**Band gaps of crystals of space group I-42m**

This table covers 13 crystals of space group I-42m. Its columns give the band gaps. The numbers come from HSE06@PBE calculations run in GPAW 26.7.0. Before these calculations, the structures were relaxed. The method used for that step was r2SCAN. The column with the mean atomic mass needs no calculation. You can get it from the formula alone.

```
crystal,mean atomic mass (u),band gap (eV)
K3TaO8,35.5,5.51
K6ZnCdH10,23.5,4.68
ZnAu2SiS4,77.0,1.29
Na2SrSiS4,36.2,4.09
Na2SrPbS4,58.6,2.68
Si7Ge,33.7,1.04
HfAl2PbO6,53.6,3.74
Li2GePbS4,52.7,3.03
Si7Sn,39.4,0.99
ZrHf2GeO8,54.1,6.35
SrZrAl2O6,32.9,4.69
Rb3TaO8,47.1,5.47
Mg4Te3Se,69.9,3.03
```

Next, compare the band gap with the mean atomic mass. In this table, the two show no clear relation. Let us start with the band gap. ZrHf2GeO8 has the largest band gap in the table, at 6.35 eV. Si7Sn has the smallest, at 0.99 eV.